## Values of minimum direct gap and effective electron mass for a set of crystals of space group R-3m that contain oxygen

For 8 crystals of space group R-3m that contain oxygen, I calculated the minimum direct gap and effective electron mass with WC in SIESTA 5.4.2, and the results are in the table below. As for the mean atomic mass, that is taken from the formula rather than calculated.

| crystal | minimum direct gap (eV) | electron mass (mₑ) | mean atomic mass (u) |
|---|---|---|---|
| RbBiO2 | 1.482 | 0.3 | 81.6 |
| NaBiO2 | 1.442 | 0.3 | 66.0 |
| KBiO2 | 1.594 | 0.3 | 70.0 |
| LiBiO2 | 1.292 | 0.3 | 62.0 |
| Ba2MgB2O6 | 4.756 | 0.5 | 37.9 |
| CuScO2 | 2.286 | 0.7 | 35.1 |
| NaRhO2 | 1.349 | 0.9 | 39.5 |
| LiCoO2 | 0.928 | 1.5 | 24.5 |

There is a tendency for a larger effective electron mass to come with a lower mean atomic mass. NaRhO2 doesn't follow this. Its effective electron mass is larger than that of Ba2MgB2O6 (0.9 mₑ against 0.5 mₑ), yet its mean atomic mass, 39.5 u, is higher than the 37.9 u of Ba2MgB2O6. On average, the effective electron mass is 0.3 mₑ for the 4 crystals that contain bismuth and 0.9 mₑ for the others.